### Net spin moment per atom and Fermi velocity across crystals with the Heusler structure

We calculate the net spin moment per atom and Fermi velocity of 8 crystals with the Heusler structure with r2SCAN, using VASP, and collect the results below. We relax all structures with PBEsol before these calculations.

| crystal | net moment per atom (μB) | mean Fermi velocity (×10⁵ m/s) |
|---|---|---|
| CrAlFe2 | 0.25 | 1.54 |
| FeCoPd2 | 1.45 | 2.10 |
| CrCo2Si | 1.00 | 2.42 |
| TbZn2In | 1.46 | 3.29 |
| FeCoNi2 | 1.57 | 3.95 |
| MnNi2Sb | 1.05 | 5.02 |
| MnNi2Sn | 1.10 | 5.79 |
| MnAlAu2 | 1.01 | 9.25 |

The net spin moment per atom gives no useful indication of the Fermi velocity here.